# Computed surface energy and mean nearest-neighbour distance of films with (0001) faces

Below are 10 films with (0001) faces with their surface energy and mean nearest-neighbour distance. The values were calculated with PET-OMAD-S+D3(BJ), using UPET.

| crystal | crystal structure | film | surface energy (J/m²) | mean nearest-neighbour distance (Å) |
|---|---|---|---|---|
| GeO2(0001) | P3_221 | 7.6 Å | 1.099 | 1.757 |
| Sn3N4(0001) | P6_3/m | 5.2 Å | 1.954 | 1.997 |
| Si3N4(0001) | P6_3/m | 7.3 Å | 3.214 | 1.677 |
| In2S3(0001) | R-3c | 11.7 Å | 0.415 | 2.545 |
| Ge3N4(0001) | P6_3/m | 4.7 Å | 2.451 | 1.782 |
| CrSi2(0001) | P6_422 | 10.5 Å | 2.784 | 2.385 |
| Rh2O3(0001) | R-3c | 9.2 Å | 1.924 | 1.955 |
| MgSnO3(0001) | R-3 | 9.4 Å | 1.369 | 1.988 |
| AlGaO3(0001) | R-3 | 8.8 Å | 1.545 | 1.850 |
| Y2O3(0001) | R-3c | 5.0 Å | 1.730 | 2.097 |

The mean nearest-neighbour distance ranges from 1.677 Å for Si3N4(0001) to 2.545 Å for In2S3(0001). For this set, the surface energy and the mean nearest-neighbour distance appear unrelated.